## Selected crystals of space group P6_3mc: calculated elastic constant C33, maximum zone-centre phonon frequency without LO shift and elastic constant C13

For each of 12 crystals of space group P6_3mc, the table gives the elastic constant C33, maximum zone-centre phonon frequency without LO shift and elastic constant C13 as calculated with PET-MAD-S 1.6+D3(BJ) in UPET 0.3.1.

```
crystal  C33 (GPa)  max. phonon at Γ, no LO shift (cm⁻¹)  C13 (GPa)
Al2SeS       34.44                                 453.9       10.6
GaInSe2      39.87                                 268.8       11.1
GaInS2       42.51                                 329.0       12.9
In2SeS       43.67                                 282.7       12.9
WAsBr        48.08                                 288.6       17.2
LaTeCl       67.29                                 182.4       29.9
CaAlBiO      89.30                                 752.9       30.1
CaAlAsO     120.88                                 808.4       43.9
CaAlPO      128.12                                 811.9       52.6
TiSiC2      271.56                                 849.6      124.0
ZrSiC2      274.38                                 873.8      115.8
HfSiC2      290.73                                 898.5      108.3
```

The maximum zone-centre phonon frequency without LO shift is highest for HfSiC2 and lowest for LaTeCl, at 898.5 cm⁻¹ and 182.4 cm⁻¹ respectively. Crystals with a higher maximum zone-centre phonon frequency without LO shift tend to have a higher elastic constant C33. A deviation: Al2SeS has maximum zone-centre phonon frequency without LO shift 453.9 cm⁻¹ and elastic constant C33 34.44 GPa, while LaTeCl has maximum zone-centre phonon frequency without LO shift 182.4 cm⁻¹ and elastic constant C33 67.29 GPa. Although the maximum zone-centre phonon frequency without LO shift of Al2SeS is higher, its elastic constant C33 is lower. Replacing one element by the next heavier member of its group raises the maximum zone-centre phonon frequency without LO shift each time (TiSiC2 849.6 cm⁻¹, ZrSiC2 873.8 cm⁻¹, HfSiC2 898.5 cm⁻¹). Within the table, the 3 crystals that contain silicon show a mean maximum zone-centre phonon frequency without LO shift of 874.0 cm⁻¹, compared with 464.3 cm⁻¹ for those that do not.